**Crystals of space group R3m that contain germanium: mean nearest-neighbour distance and Young's modulus**

This table gives the mean nearest-neighbour distance and Young's modulus of 9 crystals of space group R3m that contain germanium. The values come from PET-OMat-S calculations run in UPET. The mean atomic mass was taken from the formula, not from the calculations. Some crystals in this list exist only on paper. The calculations do not show whether they can be made.

| crystal | mean nearest-neighbour distance (Å) | mean atomic mass (u) | Young's modulus (GPa) |
|---|---|---|---|
| Si2Ge3Sn5 | 2.6102 | 86.8 | 63.07 |
| Si3Ge7 | 2.4326 | 59.3 | 117.01 |
| Si2Ge3Sn2C | 2.3914 | 65.4 | 44.66 |
| LiFe6SiGe3 | 2.4397 | 53.5 | 161.03 |
| LiFe3Co3Ge4 | 2.4213 | 58.3 | 178.43 |
| Al2Ga2PdGe | 2.5633 | 62.1 | 53.07 |
| Si2Ge7Sn | 2.4775 | 68.3 | 97.11 |
| GeSn2N4 | 2.0373 | 52.3 | 264.86 |
| LiFe6Si2Ge2 | 2.4272 | 49.4 | 169.46 |

As a rule, a higher Young's modulus comes with a lower mean atomic mass. The trend is clear but not strict. Against the trend, the mean atomic mass of Si2Ge3Sn5 is higher than that of Si2Ge3Sn2C, at 86.8 u against 65.4 u. This holds although the Young's modulus of Si2Ge3Sn5 is higher, at 63.07 GPa against 44.66 GPa. The 3 crystals that contain iron have a mean Young's modulus of 169.64 GPa. The other crystals have a mean of 106.63 GPa.